Computed values of mean nearest-neighbour distance, surface energy and density of states near the Fermi level, films with (100) faces

This table holds the calculated mean nearest-neighbour distance, surface energy and density of states near the Fermi level of 10 films with (100) faces. The calculations were done in VASP at the PBE level.

<table>
<tr><th>crystal</th><th>crystal structure</th><th>film</th><th>mean nearest-neighbour distance (Å)</th><th>surface energy (J/m²)</th><th>DOS within 0.2 eV of the Fermi level (states/eV per atom)</th></tr>
<tr><td>PtMo(100)</td><td>Pmma</td><td>4.5 Å</td><td>2.62</td><td>2.148</td><td>1.3</td></tr>
<tr><td>Ni2Pd(100)</td><td>Immm</td><td>4.0 Å</td><td>2.44</td><td>1.862</td><td>1.6</td></tr>
<tr><td>CoGe(100)</td><td>C2/m</td><td>17.4 Å</td><td>2.38</td><td>1.652</td><td>0.7</td></tr>
<tr><td>Pd3Pt2(100)</td><td>C2/m</td><td>12.1 Å</td><td>2.73</td><td>1.547</td><td>2.0</td></tr>
<tr><td>ZrNiSi2(100)</td><td>Pmn2_1</td><td>5.8 Å</td><td>2.45</td><td>1.404</td><td>0.6</td></tr>
<tr><td>PtRuO4(100)</td><td>Cmmm</td><td>12.9 Å</td><td>1.97</td><td>1.104</td><td>0.6</td></tr>
<tr><td>Ir2SiGe(100)</td><td>P2_1</td><td>4.8 Å</td><td>2.47</td><td>0.941</td><td>0.4</td></tr>
<tr><td>LaAlNiSb(100)</td><td>Pmn2_1</td><td>8.5 Å</td><td>2.63</td><td>0.787</td><td>0.5</td></tr>
<tr><td>Cu2Sb(100)</td><td>P4/nmm</td><td>4.0 Å</td><td>2.52</td><td>0.649</td><td>0.8</td></tr>
<tr><td>HgPtPb4(100)</td><td>I422</td><td>15.1 Å</td><td>2.95</td><td>0.308</td><td>0.5</td></tr>
</table>

The density of states near the Fermi level is highest for Pd3Pt2(100) (2.0 states/eV per atom) and lowest for Ir2SiGe(100) (0.4 states/eV per atom). Crystals with a higher density of states near the Fermi level mostly have a higher surface energy as well. This does not hold for Cu2Sb(100) and ZrNiSi2(100). The density of states near the Fermi level of Cu2Sb(100) is higher (0.8 states/eV per atom against 0.6 states/eV per atom), but its surface energy of 0.649 J/m² is lower than the 1.404 J/m² of ZrNiSi2(100).